Calculated volume per atom, maximum zone-centre phonon frequency without LO shift, shear modulus and bulk modulus of crystals of space group P4mm

Calculations with SevenNet-l3i5 in SevenNet provide the volume per atom, maximum zone-centre phonon frequency without LO shift, shear modulus and bulk modulus of the 12 crystals of space group P4mm gathered in the table below.

| crystal | volume per atom (Å³) | max. phonon at Γ, no LO shift (cm⁻¹) | shear modulus (GPa) | bulk modulus (GPa) |
|---|---|---|---|---|
| LaCeTa2Te2 | 29.616 | 179.3 | 11.19 | 68 |
| ZnCuSn2O4 | 16.226 | 473.1 | 22.31 | 77 |
| CaTaNO2 | 13.548 | 759.9 | 44.14 | 102 |
| Mg2ZnHgO4 | 11.816 | 542.1 | 33.25 | 111 |
| BaTaNO2 | 14.467 | 663.9 | 79.80 | 125 |
| CdFeIrPb | 17.870 | 175.9 | 17.26 | 127 |
| TiAlCuPt | 14.735 | 276.9 | 23.40 | 133 |
| SrTaNO2 | 13.716 | 697.5 | 75.22 | 134 |
| AlAgPtIr | 15.488 | 380.6 | 43.28 | 165 |
| Al3NiPtRu | 13.507 | 340.7 | 39.74 | 178 |
| AlGaCoPd | 13.405 | 304.1 | 36.49 | 181 |
| AlCoNiRe | 12.385 | 355.8 | 73.42 | 272 |

The highest maximum zone-centre phonon frequency without LO shift in the table belongs to CaTaNO2 and the lowest to CdFeIrPb, the two values being 759.9 cm⁻¹ and 175.9 cm⁻¹. The shear modulus and the maximum zone-centre phonon frequency without LO shift tend to go together: where the shear modulus is higher, the maximum zone-centre phonon frequency without LO shift is mostly higher as well. A departure from this tendency is seen for Al3NiPtRu and ZnCuSn2O4. Of the two, Al3NiPtRu has the higher shear modulus, 39.74 GPa compared with 22.31 GPa, whereas its maximum zone-centre phonon frequency without LO shift, 340.7 cm⁻¹, is lower than the 473.1 cm⁻¹ of ZnCuSn2O4. Although the shear modulus of CaTaNO2 (44.14 GPa) is close to that of AlAgPtIr (43.28 GPa), the two are clearly apart in maximum zone-centre phonon frequency without LO shift, with 759.9 cm⁻¹ against 380.6 cm⁻¹.